Table of volume per atom, density and formation energy for crystals that contain caesium

This entry gives the calculated volume per atom, density and formation energy for 9 crystals that contain caesium, obtained with MACE-MPA-0 in MACE 0.3.16.

| crystal | structure | volume per atom (Å³) | density (g/cm³) | formation energy (eV/atom) |
|---|---|---|---|---|
| Cs2InAuI6 | Pmn2_1 | 46.6 | 4.8 | -0.953 |
| Cs6IClO2 | P-6m2 | 41.1 | 4.0 | -1.415 |
| Cs2Pb2Br3Cl3 | P-4m2 | 40.8 | 4.2 | -1.544 |
| CsCrAs2Te7 | C2 | 40.7 | 4.6 | -0.157 |
| CsTlCl3 | Fm-3m | 36.5 | 4.0 | -1.449 |
| CsNaCd8Bi6 | Pmmm | 33.0 | 7.3 | -0.087 |
| CsCuO | Cmcm | 26.4 | 4.5 | -1.063 |
| Cs2CO3 | P6_3/mcm | 21.7 | 4.1 | -1.793 |
| Cs2Li2SiO4 | P-1 | 16.8 | 4.1 | -2.292 |

The formation energy ranges from -2.292 eV/atom for Cs2Li2SiO4 to -0.087 eV/atom for CsNaCd8Bi6. Crystals with a higher density tend to have a higher formation energy as well, though not in every case. One exception involves Cs2Pb2Br3Cl3 and Cs6IClO2. The density of Cs2Pb2Br3Cl3 (4.2 g/cm³) exceeds that of Cs6IClO2 (4.0 g/cm³), while its formation energy (-1.544 eV/atom) is lower than that of Cs6IClO2 (-1.415 eV/atom). A further exception involves Cs2CO3 and CsTlCl3: Cs2CO3 has the higher density (4.1 g/cm³ against 4.0 g/cm³), yet its formation energy of -1.793 eV/atom is lower than the -1.449 eV/atom of CsTlCl3. A mean formation energy of -1.641 eV/atom holds for the 4 crystals that contain oxygen, against -0.838 eV/atom for the rest.